Comparing crystals of three elements by mean nearest-neighbour distance, band gap and density

Each of the 10 crystals of three elements in this table comes with its mean nearest-neighbour distance, band gap and density, as calculated with PBEsol in SIESTA.

| crystal | mean nearest-neighbour distance (Å) | band gap (eV) | density (g/cm³) |
|---|---|---|---|
| ScAl3N4 (Pm) | 1.91 | 3.57 | 3.316 |
| CaHF (P-43m) | 2.33 | 3.56 | 2.534 |
| Ba2WO5 (Pnma) | 2.10 | 2.75 | 7.412 |
| Ca2SnO4 (I4/mmm) | 2.07 | 2.60 | 4.488 |
| Zn4HgS5 (R3m) | 2.35 | 1.04 | 4.980 |
| Cd3HgSe4 (P3m1) | 2.65 | 0.19 | 6.184 |
| LiGa2Ni (Heusler) | 2.53 | 0.00 | 6.817 |
| MnCuS2 (R-3m) | 2.19 | 0.00 | 4.815 |
| Ag2AuPd (Pmm2) | 2.80 | 0.00 | 13.257 |
| Hg4Te3Se (R3m) | 2.76 | 0.00 | 7.865 |

Look down the table and a trend appears: crystals whose mean nearest-neighbour distance is larger usually have a band gap that is smaller. Compare Cd3HgSe4 with MnCuS2. Cd3HgSe4 has a larger mean nearest-neighbour distance, 2.65 Å against 2.19 Å, and still its band gap, at 0.19 eV, is larger than that of MnCuS2, at 0.00 eV. Take CaHF and Zn4HgS5. Their mean nearest-neighbour distances are almost equal, at 2.33 Å and 2.35 Å, while their band gaps, at 3.56 eV and 1.04 eV, are clearly different. On average, the band gap is 0.41 eV for the 3 crystals that contain mercury and 1.78 eV for the others.